**Calculated bulk modulus, isotopically pure lattice thermal conductivity at 300 K and transverse speed of sound of crystals that contain scandium**

All values below come from PET-OMat-S calculations in UPET and give the bulk modulus, isotopically pure lattice thermal conductivity at 300 K and transverse speed of sound of 6 crystals that contain scandium.

| crystal | bulk modulus (GPa) | lattice thermal conductivity at 300 K, single isotopes (W/(m K)) | transverse speed of sound (km/s) |
|---|---|---|---|
| CuScO2 (R-3m) | 137 | 23.5 | 3.2 |
| Sc2AlN3 (P-3m1) | 208 | 17.2 | 5.7 |
| ScNiSb (half-Heusler) | 104 | 12.9 | 3.2 |
| Y2ScInN4 (R-3m) | 163 | 7.2 | 4.0 |
| Y2ScAlN4 (R-3m) | 172 | 4.7 | 4.4 |
| LiScS2 (R-3m) | 54 | 4.1 | 3.6 |

As a rule, where the transverse speed of sound is higher, the bulk modulus is higher too. Compare LiScS2 with CuScO2: the transverse speed of sound of LiScS2 is higher at 3.6 km/s (against 3.2 km/s), but its bulk modulus of 54 GPa is lower than the 137 GPa of CuScO2. Of the crystals listed, 3 contain nitrogen. Their mean transverse speed of sound is 4.7 km/s, that of the others 3.3 km/s.